**Calculated mean nearest-neighbour distance and density of states near the Fermi level for films that contain zirconium**

Each of the 17 films that contain zirconium in the table was calculated with PBEsol in GPAW, and the columns give the mean nearest-neighbour distance and density of states near the Fermi level that came out.

| crystal | crystal structure | film | mean nearest-neighbour distance (Å) | DOS within 0.2 eV of the Fermi level (states/eV per atom) |
|---|---|---|---|---|
| Zr2Ag(001) | I4/mmm | 6.0 Å | 2.935 | 1.782 |
| ZrTa(111) | – | 10 Å, Ta at the surface | 2.920 | 1.761 |
| ZrAu2(110) | I4/mmm | 7.5 Å | 2.877 | 0.577 |
| Zr2Hf2ZnCd(110) | – | 9 Å, Cd at the surface | 2.818 | 0.934 |
| Zr5Pt2Ru3(110) | – | 11 Å, Pt at the surface | 2.770 | 0.448 |
| ZrRu(110) | CsCl type | 9.1 Å | 2.722 | 0.745 |
| ZrTiSi2(100) | – | 7 Å, Zr at the surface | 2.659 | 0.534 |
| ZrSi(010) | Cmcm | 14.8 Å | 2.625 | 0.707 |
| Zr2Ni(101) | I4/mcm | 10.0 Å | 2.606 | 1.148 |
| Zr2SiGe(100) | Pmn2_1 | 5.7 Å | 2.579 | 0.422 |
| ScZrPt3Si2(010) | – | 9 Å, Zr at the surface | 2.542 | 0.371 |
| ZrSi2(001) | Cmcm | 11.0 Å | 2.527 | 0.286 |
| ZrCuSiP(100) | P4/nmm | 7.1 Å | 2.418 | 0.494 |
| ZrN(001) | rock salt | 6.8 Å | 2.209 | 0.312 |
| ZrHfNbN3(110) | I4mm | 4.5 Å | 2.186 | 0.447 |
| Zr3MoC4(010) | C2/m | 8.1 Å | 2.142 | 0.338 |
| ZrTa2C3(10-10) | P-3m1 | 11.0 Å | 2.116 | 0.284 |

Crystals with a larger mean nearest-neighbour distance tend to have a higher density of states near the Fermi level as well, though this is not a strict rule. The tendency does not hold for ZrAu2(110) and Zr2Ni(101). The mean nearest-neighbour distance of ZrAu2(110) is larger, 2.877 Å compared with 2.606 Å, but its density of states near the Fermi level, 0.577 states/eV per atom, is lower than that of Zr2Ni(101), 1.148 states/eV per atom.